For this exercise, the density and elastic constant C44 of 14 crystals that contain carbon were calculated with PET-MAD-S 1.6, using UPET 0.3.1, and collected in the table below.

| crystal | density (g/cm³) | C44 (GPa) |
|---|---|---|
| Zr2TaSiC4 (P3m1) | 6.38 | 57 |
| Zr2RuC (P6_3/mmc) | 7.84 | 63 |
| TaSiC2 (P-4m2) | 7.92 | 81 |
| HfNbCN (P4/mmm) | 10.75 | 103 |
| Hf2Ta3C5 (I4/mmm) | 13.73 | 107 |
| ZrHfC2 (P4/mmm) | 9.50 | 154 |
| TaNbC2 (P321) | 10.12 | 154 |
| Ta6CN2 (P312) | 15.44 | 155 |
| TiTa5Al2C4 (P3m1) | 11.13 | 156 |
| Zr5CN4 (R-3m) | 7.05 | 169 |
| Hf5C2N3 (R-3m) | 13.26 | 179 |
| SiSnC2 (I-42d) | 5.47 | 181 |
| Ta2NbC3 (P-3m1) | 12.15 | 195 |
| CO2 (P4_12_12) | 3.27 | 203 |

Comparing the columns for density and elastic constant C44 revealed no clear tendency in either direction.